Computed distance to the site's neighbours and substitution energy of gallium-doped crystals

For 20 gallium-doped crystals, I calculated the distance to the site's neighbours and substitution energy with r2SCAN, using the unnamed plane-wave code. The values are collected below.

```
crystal       crystal structure                      defect  mean distance to neighbours (Å)  substitution energy (eV)
Cu2ZnSnS4                Pmn2_1  Ga-doped, cell of 32 atoms                           2.2987                      1.00
Y2AlSi2                    Immm  Ga-doped, cell of 35 atoms                           2.5579                      0.36
TiTaAl2                  P4/mmm  Ga-doped, cell of 32 atoms                           2.8387                      0.02
Zn4BeTe2Se3                Imm2  Ga-doped, cell of 30 atoms                           2.6510                      1.54
InAs                   wurtzite  Ga-doped, cell of 36 atoms                           2.4938                      0.01
Al6InSb7                    R3m  Ga-doped, cell of 56 atoms                           2.6473                     -0.11
MgPbTeSe                    R3m  Ga-doped, cell of 28 atoms                           3.1300                      1.00
Sr2Ni2SiGe                 Pmm2  Ga-doped, cell of 24 atoms                           2.4028                      0.47
Ni2Ge                  P6_3/mmc  Ga-doped, cell of 36 atoms                           2.5249                     -0.36
SiGeSnN4                 P2_1/m  Ga-doped, cell of 28 atoms                           1.9198                     -0.28
NbInO4                     P2/c  Ga-doped, cell of 24 atoms                           2.0369                     -0.05
Sc6TeO12                    R-3  Ga-doped, cell of 38 atoms                           2.0700                      5.06
TiSnS4                     Imma  Ga-doped, cell of 36 atoms                           2.4869                      0.43
ZrSiO4                   I4_1/a  Ga-doped, cell of 60 atoms                           1.8368                      5.05
Mg2Zn2Hg3Te7                 Cm  Ga-doped, cell of 28 atoms                           2.7520                      1.02
SiGe3O8                    C2/m  Ga-doped, cell of 48 atoms                           1.9380                      4.35
InPd3                    I4/mmm  Ga-doped, cell of 32 atoms                           2.7810                      0.18
InPt7                     Fm-3m  Ga-doped, cell of 64 atoms                           2.7691                     -0.11
Mo3B2                    P4/mbm  Ga-doped, cell of 30 atoms                           2.1365                      2.07
CaRu4Sn6                  I-42m  Ga-doped, cell of 33 atoms                           2.6364                      0.51
```

Comparing the substitution energy with the distance to the site's neighbours across the table, no consistent relation emerges. Of the crystals listed, Ga-doped Sc6TeO12 has the highest substitution energy, at 5.06 eV, while Ga-doped Ni2Ge has the lowest, at -0.36 eV. The defects are neutral, and their energies refer to atoms exchanged with the pure elements.